This page collects calculated work function, mean nearest-neighbour distance, density of states near the Fermi level and surface energy for 7 films with (110) faces. The calculations used PBE as implemented in SIESTA.

```
crystal	crystal structure	film	work function (eV)	mean nearest-neighbour distance (Å)	DOS within 0.2 eV of the Fermi level (states/eV per atom)	surface energy (J/m²)
In(110)	bcc	5.4 Å	3.8	3.3127	0.7	0.374
BeFeNi2(110)	P4/mmm	5.4 Å	4.6	2.2806	0.7	2.693
Cu(110)	fcc	6.3 Å	4.2	2.5063	0.3	1.904
TaAl(110)	P4/mmm	11.9 Å	3.8	2.8091	0.6	2.167
TiRu(110)	CsCl type	4.4 Å	4.0	2.5352	0.8	2.511
TiN(110)	rock salt	6.0 Å	3.0	2.0176	0.6	2.825
Li(110)	fcc	7.6 Å	2.4	3.0029	0.5	0.610
```

The surface energy and the mean nearest-neighbour distance tend to move in opposite directions: where the surface energy is higher, the mean nearest-neighbour distance is usually smaller. TaAl(110) and Cu(110) break the pattern. TaAl(110) has the higher surface energy, 2.167 J/m² to 1.904 J/m², but its mean nearest-neighbour distance is larger, 2.8091 Å to 2.5063 Å. Of all entries, In(110) reaches the largest mean nearest-neighbour distance with 3.3127 Å, while TiN(110) stays at 2.0176 Å, the smallest value listed.